## Calculated values of density, Fermi velocity and mean nearest-neighbour distance for crystals of space group P-6m2 that contain silver

The table lists 6 crystals of space group P-6m2 that contain silver together with their density, Fermi velocity and mean nearest-neighbour distance, calculated with LDA in SIESTA.

| crystal | density (g/cm³) | mean Fermi velocity (×10⁵ m/s) | mean nearest-neighbour distance (Å) |
|---|---|---|---|
| AgAu2Sn | 12.395 | 8.18 | 2.74 |
| Ag3Pd | 11.469 | 8.99 | 2.78 |
| Co2CuAg | 10.089 | 2.86 | 2.48 |
| In2CuAg | 9.289 | 10.07 | 2.75 |
| CuAgN | 7.975 | 5.43 | 1.96 |
| Al2CuAg | 6.547 | 8.17 | 2.59 |

A larger mean nearest-neighbour distance goes, as a rule, with a higher Fermi velocity. The tendency does not hold for Ag3Pd and In2CuAg. With a mean nearest-neighbour distance of 2.78 Å, Ag3Pd exceeds In2CuAg (2.75 Å), but the Fermi velocity of Ag3Pd, 8.99 ×10⁵ m/s, is lower than that of In2CuAg, 10.07 ×10⁵ m/s. Of all crystals listed, In2CuAg has the highest Fermi velocity (10.07 ×10⁵ m/s) and Co2CuAg the lowest (2.86 ×10⁵ m/s).